### Calculated formation energy, density and mean nearest-neighbour distance of crystals of space group Cm that contain oxygen

The table lists formation energy, density and mean nearest-neighbour distance for 7 crystals of space group Cm that contain oxygen, calculated with MACE-MPA-0 in MACE. The mean atomic mass follows directly from the composition and is not a calculation result.

| crystal | formation energy (eV/atom) | density (g/cm³) | mean nearest-neighbour distance (Å) | mean atomic mass (u) |
|---|---|---|---|---|
| Na3LiC2O6 | -1.885 | 2.185 | 1.6281 | 16.33 |
| MgSiO3 | -2.631 | 3.054 | 1.7574 | 20.08 |
| Sc3GaO6 | -3.189 | 4.196 | 2.0072 | 30.06 |
| Zn3Al2SnO8 | -2.159 | 5.293 | 1.9466 | 35.49 |
| HfIn4Si2GeO14 | -2.307 | 5.556 | 1.8114 | 45.03 |
| HfSnO4 | -2.670 | 6.824 | 2.0012 | 60.20 |
| ZrHf2Pb3O9 | -2.687 | 9.028 | 2.1310 | 80.92 |

The highest formation energy in the table belongs to Na3LiC2O6 (-1.885 eV/atom), the lowest to Sc3GaO6 (-3.189 eV/atom). Where the formation energy is higher, the mean nearest-neighbour distance is usually smaller. Compared with MgSiO3, Zn3Al2SnO8 has a higher formation energy (-2.159 eV/atom against -2.631 eV/atom) but a larger mean nearest-neighbour distance (1.9466 Å against 1.7574 Å), contrary to the tendency.